Table of transverse speed of sound and lattice parameter a for crystals of space group R3

For 6 crystals of space group R3 the calculated transverse speed of sound and lattice parameter a are given below. The calculations used LDA and were run in SIESTA.

```
crystal     transverse speed of sound (km/s)  a (Å)
In3BiO6                                 2.60   5.65
LiTaNbAgO6                              3.02   5.30
MgZnSn2O6                               3.40   5.25
NaLiTaNbO6                              3.61   5.28
Li2TaNbO6                               3.69   5.09
AlGa2InO6                               3.96   5.06
```

AlGa2InO6 has the highest transverse speed of sound here, at 3.96 km/s, and In3BiO6 the lowest, at 2.60 km/s. In most pairs of crystals, the one with the higher transverse speed of sound has the smaller lattice parameter a. For NaLiTaNbO6 and MgZnSn2O6 the order is different: NaLiTaNbO6 has the higher transverse speed of sound (3.61 km/s versus 3.40 km/s), while its lattice parameter a (5.28 Å) is larger than that of MgZnSn2O6 (5.25 Å).